## Density of states near the Fermi level and mean nearest-neighbour distance of crystals of space group P4/mmm

The table lists the density of states near the Fermi level and mean nearest-neighbour distance of 13 crystals of space group P4/mmm, calculated with PBE in CP2K 2026.2.

| crystal | DOS within 0.2 eV of the Fermi level (states/eV per atom) | mean nearest-neighbour distance (Å) |
|---|---|---|
| WTeO2 | 0.1 | 2.11 |
| BaCaFe2O6 | 0.2 | 2.08 |
| NbFeSn2O6 | 0.2 | 2.13 |
| Ca2CuSbO4 | 0.2 | 2.22 |
| CaOsTeO2 | 0.5 | 2.32 |
| LaIn2Sn | 0.5 | 3.34 |
| ZrTaGe2 | 0.5 | 2.68 |
| Ga2FeAu | 0.5 | 2.59 |
| AlInPt5 | 0.7 | 2.62 |
| TiAgIr2 | 0.8 | 2.76 |
| Zr2NiPt | 1.1 | 2.83 |
| Zr2NiAg | 1.2 | 2.84 |
| NiPtRu2 | 1.8 | 2.66 |

As a rule, a larger mean nearest-neighbour distance goes with a higher density of states near the Fermi level, though not in every case. Compare LaIn2Sn (mean nearest-neighbour distance 3.34 Å, density of states near the Fermi level 0.5 states/eV per atom) with NiPtRu2 (mean nearest-neighbour distance 2.66 Å, density of states near the Fermi level 1.8 states/eV per atom). The mean nearest-neighbour distance is larger for LaIn2Sn, but the density of states near the Fermi level is lower, contrary to the tendency. The mean nearest-neighbour distance ranges from 2.08 Å for BaCaFe2O6 to 3.34 Å for LaIn2Sn.